Calculated defect formation energy and gap between filled and empty levels of point defects in crystals that contain chlorine

This data set lists the defect formation energy and gap between filled and empty levels of 9 point defects in crystals that contain chlorine. All values were calculated with PBEsol in VASP.

```
crystal	crystal structure	defect	defect formation energy (eV)	gap between filled and empty levels (eV)
NaAgBrCl	R3m	Na-on-Ag antisite, cell of 28 atoms	-2.7	2.24
KICl2	P2_1/c	Cl-on-I antisite (3-fold site), cell of 32 atoms	0.5	2.12
Na6BrClO2	Fm-3m	Br-on-Cl antisite, cell of 40 atoms	0.2	1.98
LuInAsCl	–	As-on-In antisite, sheet, cell of 36 atoms	1.3	0.48
BaSrBiCl	P4/mmm	Bi vacancy, cell of 31 atoms	2.3	0.00
AgCl	rock salt	Li interstitial, cell of 33 atoms	-1.0	0.00
Cs3Rb3IBr2Cl3	Cmm2	Rb interstitial, cell of 37 atoms	3.0	0.00
WPCl	–	W-on-P antisite, sheet, cell of 36 atoms	3.2	0.00
Na3Ag2Cl5	Immm	Na vacancy (site 1 of 2), cell of 29 atoms	3.3	0.00
```

The values of defect formation energy span from −2.7 eV (the Na-on-Ag antisite in NaAgBrCl) up to 3.3 eV (the Na vacancy in Na3Ag2Cl5). On the whole, gap between filled and empty levels and defect formation energy move in opposite directions: where the gap between filled and empty levels is larger, the defect formation energy tends to be lower. The As-on-In antisite in LuInAsCl and the Li interstitial in AgCl go against this tendency. The gap between filled and empty levels of the As-on-In antisite in LuInAsCl is larger (0.48 eV compared with 0.00 eV), but its defect formation energy, at 1.3 eV, is higher than the −1.0 eV of the Li interstitial in AgCl. Defect energies are given for neutral defects, with atoms exchanged with the pure elements.